Crystals of space group Pa-3: mean nearest-neighbour distance and shear modulus

The table below gives the mean nearest-neighbour distance and shear modulus of 11 crystals of space group Pa-3. All values were obtained from LDA calculations carried out in SIESTA.

```
crystal	mean nearest-neighbour distance (Å)	shear modulus (GPa)
RuO2	1.9627	172.04
GeO2	1.9222	161.96
RuS2	2.2468	137.49
WS2	2.3868	60.82
PtS2	2.3881	46.49
HfS2	2.5249	40.93
HfSe2	2.6512	35.21
TiSe2	2.5606	34.18
PtTe2	2.7202	32.60
PdTe2	2.7162	31.68
ZrTe2	2.8894	20.95
```

Values of the shear modulus range from 20.95 GPa for ZrTe2 to 172.04 GPa for RuO2. Broadly speaking, the mean nearest-neighbour distance and the shear modulus move in opposite directions: where the former is larger, the latter is usually lower. RuO2 and GeO2 depart from this pattern: with 1.9627 Å against 1.9222 Å, RuO2 has the larger mean nearest-neighbour distance, yet its shear modulus of 172.04 GPa is higher than the 161.96 GPa found for GeO2. Averaged over the 3 crystals that contain tellurium, the shear modulus is 28.41 GPa. For the other crystals the mean is 86.14 GPa.